### Table of crystals that contain lanthanum with their elastic constant C13, transverse speed of sound, minimum optical phonon frequency and shear modulus

This covers 17 crystals that contain lanthanum. The elastic constant C13, transverse speed of sound, minimum optical phonon frequency and shear modulus in the table were all obtained from PBEsol calculations in the unnamed code.

```
crystal              C13 (GPa)  transverse speed of sound (km/s)  min. optical phonon at Γ (cm⁻¹)  shear modulus (GPa)
LaAg3B2 (P6/mmm)         106.5                             2.542                               86                55.86
NaLaZr2O6 (P4/mmm)       106.0                             3.813                              -90                77.40
CsLaS2 (R-3m)             24.9                             2.215                               55                21.71
La2CuAg (P4/mmm)          50.4                             1.525                               68                17.68
LaMg2Ge2 (P-3m1)          42.1                             2.448                              107                27.04
La2CdCu (P4/mmm)          47.5                             1.530                               74                17.15
La2ZnSiO6 (R-3)          117.6                             2.846                               51                56.51
NaLaHf2O6 (P4/mmm)       104.2                             3.361                              -76                85.31
La4InTe3 (I4/mmm)         11.6                             2.028                               52                27.29
LaYAl2O6 (P4/mmm)        125.8                             4.819                              -79               140.98
La2MgHfO6 (R3)            56.3                             2.808                               25                58.34
La2Ag17 (R-3m)            71.7                             1.705                               35                28.12
NaLaTi2O6 (P4/mmm)       128.3                             4.421                               35                99.48
La2TiInO6 (R-3)           97.4                             2.696                               55                49.84
La5Pb3Br (P6_3/mcm)       32.1                             1.934                               35                31.13
LaGa3Pt (I4mm)            84.1                             2.041                               65                38.30
LaCe2O3 (P-3m1)          114.2                             3.147                              109                83.23
```

As a rule, a higher elastic constant C13 goes along with a higher shear modulus in this table, though it doesn't hold for every pair. La2CdCu doesn't fit that tendency. Its elastic constant C13 is higher than that of La4InTe3 (47.5 GPa against 11.6 GPa), yet its shear modulus is lower (17.15 GPa against 27.29 GPa). Down one group of the periodic table, NaLaTi2O6 128.3 GPa, NaLaZr2O6 106.0 GPa, NaLaHf2O6 104.2 GPa, the elastic constant C13 drops at each step. Negative entries in the phonon table are the usual way of listing imaginary frequencies, so any of them means this form of the structure is not stable.